Crystals of space group P-4m2: density, minimum direct gap and volume per atom

This table covers 7 crystals of space group P-4m2. The columns give density, minimum direct gap and volume per atom, calculated with PBE+D4 in CP2K 2026.2.

| crystal | density (g/cm³) | minimum direct gap (eV) | volume per atom (Å³) |
|---|---|---|---|
| CdHgS2 | 6.09 | 0.3 | 25.7 |
| ZnCdTe2 | 5.66 | 0.9 | 31.7 |
| GaAlSb2 | 4.85 | 0.6 | 29.1 |
| GaAlN2 | 4.73 | 2.9 | 10.9 |
| GaAlAs2 | 4.47 | 1.1 | 22.9 |
| AlBN2 | 3.41 | 3.1 | 8.0 |
| GaAlP2 | 3.27 | 1.6 | 20.2 |

A larger volume per atom mostly goes with a smaller minimum direct gap. ZnCdTe2 and CdHgS2 break the trend. The volume per atom is larger for ZnCdTe2 (31.7 Å³) than for CdHgS2 (25.7 Å³). The minimum direct gap is larger for ZnCdTe2 (0.9 eV) than for CdHgS2 (0.3 eV). The minimum direct gap is largest for AlBN2 (3.1 eV) and smallest for CdHgS2 (0.3 eV).